### Table of mean nearest-neighbour distance and minimum direct gap for crystals of space group P3m1

For 7 crystals of space group P3m1, the table gives the mean nearest-neighbour distance and minimum direct gap as calculated with LDA in VASP.

```
crystal     mean nearest-neighbour distance (Å)  minimum direct gap (eV)
ScGe2SbTe5                               2.8870                     0.30
Zn5CdS6                                  2.3110                     1.60
Zn5CdSe6                                 2.4304                     0.84
AlGaBN3                                  1.7171                     3.62
WMoTe2Se2                                2.5811                     1.22
SiSeS                                    2.3616                     1.36
Zn5CdTe6                                 2.6161                     0.97
```

AlGaBN3 has the largest minimum direct gap in the table, 3.62 eV, and ScGe2SbTe5 has the smallest minimum direct gap, 0.30 eV. Where the mean nearest-neighbour distance is larger, the minimum direct gap tends to be smaller. The tendency fails for WMoTe2Se2 against Zn5CdSe6: the mean nearest-neighbour distance of WMoTe2Se2 is larger (2.5811 Å versus 2.4304 Å), and still its minimum direct gap is larger (1.22 eV versus 0.84 eV). The 3 crystals that contain tellurium have a mean minimum direct gap of 0.83 eV, while the others average 1.85 eV. Down the group, the minimum direct gap does not move monotonically: Zn5CdS6 1.60 eV, Zn5CdSe6 0.84 eV, Zn5CdTe6 0.97 eV.